Calculated elastic constant C12 and maximum zone-centre phonon frequency without LO shift of crystals of space group P-6m2 that contain silver

Below are 18 crystals of space group P-6m2 that contain silver with their elastic constant C12 and maximum zone-centre phonon frequency without LO shift, calculated with MACE-MPA-0 using MACE 0.3.16.

```
crystal,C12 (GPa),"max. phonon at Γ, no LO shift (cm⁻¹)"
InNi4Ag,222,229.97
NiAgRu6,194,232.12
AlCo2Ag,125,285.64
Cu6AgPt,123,215.66
Ni3AgBi,116,221.62
YAgO2,97,396.06
CoAg3,96,181.64
Al2CuAgO4,88,731.90
AgAu2Sn,77,145.52
Ga2CuAgO4,75,659.56
InNi2Ag,74,245.52
GaInAg2O4,68,595.47
Ag3Au3Sn2,67,125.92
Sc2AgAuO4,64,628.55
AgSn3,49,108.40
Li3Ga2Ag3,49,360.91
InAgSb2,47,130.25
InAgPb2,36,135.21
```

There is no obvious link between the elastic constant C12 and the maximum zone-centre phonon frequency without LO shift here. The elastic constant C12 of Ga2CuAgO4 (75 GPa) is close to that of InNi2Ag (74 GPa). Their maximum zone-centre phonon frequency without LO shift, however, differs clearly, at 659.56 cm⁻¹ against 245.52 cm⁻¹.